For 8 crystals with the Heusler structure, I calculated the lattice parameter a and density with PBEsol in VASP 6.6.1, and the results are in the table below. Unlike the other columns, the mean atomic mass is simply worked out from the formula.

```
crystal   a (Å)  density (g/cm³)  mean atomic mass (u)
LuInAu2  6.8095             14.4                   171
LaInAu2  7.1089             12.0                   162
PrCdAg2  7.0155              9.0                   117
LiAlAu2  6.2023             11.9                   107
TbZn2Al  6.5593              7.5                    79
Zn2GaSi  6.3361              6.0                    57
Ti2FeCo  5.8511              7.0                    53
BeGaCo2  5.4420              8.1                    49
```

The largest lattice parameter a belongs to LaInAu2 (7.1089 Å), while BeGaCo2 has the smallest (5.4420 Å). Broadly speaking, a crystal with a larger lattice parameter a also has a higher mean atomic mass, but the pattern is not strict. Against this, LaInAu2 has a larger lattice parameter a than LuInAu2 (7.1089 Å against 6.8095 Å), while its mean atomic mass is lower: 162 u against 171 u.